# Crystals of three elements and their calculated mean nearest-neighbour distance, density and minimum direct gap

The table lists the mean nearest-neighbour distance, density and minimum direct gap of 12 crystals of three elements, as calculated with PBE in Quantum ESPRESSO. Slightly too low densities are usually obtained with PBE, since its volumes are slightly larger than measured.

| crystal | structure | mean nearest-neighbour distance (Å) | density (g/cm³) | minimum direct gap (eV) |
|---|---|---|---|---|
| Hf3TiS8 | P-4m2 | 2.51 | 5.8 | 0.4 |
| Pb2SeS | Pmmm | 3.03 | 7.6 | 0.4 |
| NaAg4Br5 | C2/m | 2.91 | 5.6 | 1.2 |
| TaNbO5 | I4mm | 1.91 | 4.4 | 1.3 |
| Hf2SnO6 | Immm | 2.20 | 9.5 | 2.0 |
| Cs2HgO2 | I4/mmm | 2.35 | 5.5 | 2.2 |
| Li7AgO4 | R-3m | 1.83 | 2.4 | 2.6 |
| YAl5N6 | P3m1 | 1.93 | 3.6 | 2.7 |
| AlAgO2 | R-3m | 1.99 | 6.1 | 2.9 |
| YScO3 | P6_3/mmc | 2.11 | 4.4 | 3.3 |
| Zr3HfO8 | I-42m | 2.08 | 7.0 | 4.3 |
| Si3CO8 | C2 | 1.53 | 2.6 | 5.8 |

The highest density in the table is found for Hf2SnO6 (9.5 g/cm³), the lowest for Li7AgO4 (2.4 g/cm³). Crystals with a larger mean nearest-neighbour distance tend to have a higher density as well.

This tendency is not followed by NaAg4Br5 and Hf2SnO6. Although NaAg4Br5 has the larger mean nearest-neighbour distance (2.91 Å against 2.20 Å), its density is lower (5.6 g/cm³ against 9.5 g/cm³). Also inconsistent with the tendency are the values for Cs2HgO2 and AlAgO2. The density of Cs2HgO2 is lower (5.5 g/cm³ against 6.1 g/cm³), even though Cs2HgO2 has the larger mean nearest-neighbour distance (2.35 Å against 1.99 Å).